For 8 phosphorus-doped crystals, the substitution energy, distance to the site's neighbours and change in volume per atom were computed with r2SCAN, using VASP. The results are given in the table.

```
crystal,crystal structure,defect,substitution energy (eV),mean distance to neighbours (Å),change in volume (%)
IrO2,Pa-3,"P-doped, cell of 24 atoms",1.67,2.047,3.745
ZrHfAl4C5,R3m,"P-doped, cell of 33 atoms",0.22,2.288,3.563
LiC,Immm,"P-doped, cell of 32 atoms",1.67,1.623,3.497
Sn2SeO3,R-3m,"P-doped, cell of 24 atoms",2.32,2.546,0.490
ZnCd4Se2S3,R3m,"P-doped, cell of 30 atoms",2.54,2.495,-0.160
Si11Sn,P3m1,"P-doped, cell of 48 atoms",0.30,2.364,-0.524
Si5Ge2,Imm2,"P-doped, cell of 28 atoms",0.33,2.342,-1.310
In2TeSe,R-3m,"P-doped, cell of 28 atoms",0.65,2.811,-1.612
```

Looking at the change in volume per atom column, the largest value is 3.745 % for P-doped IrO2 and the smallest is -1.612 % for P-doped In2TeSe. Crystals with a larger distance to the site's neighbours mostly have a smaller change in volume per atom, though this is a tendency and not a strict rule. The trend does not hold for P-doped Sn2SeO3 and P-doped Si5Ge2. The distance to the site's neighbours is 2.546 Å for P-doped Sn2SeO3 and 2.342 Å for P-doped Si5Ge2, while the change in volume per atom is 0.490 % and -1.310 % respectively, so the change in volume per atom of P-doped Sn2SeO3 is larger. Of the crystals in the table, 3 contain selenium. Their mean change in volume per atom is -0.427 %, while the others average 1.794 %.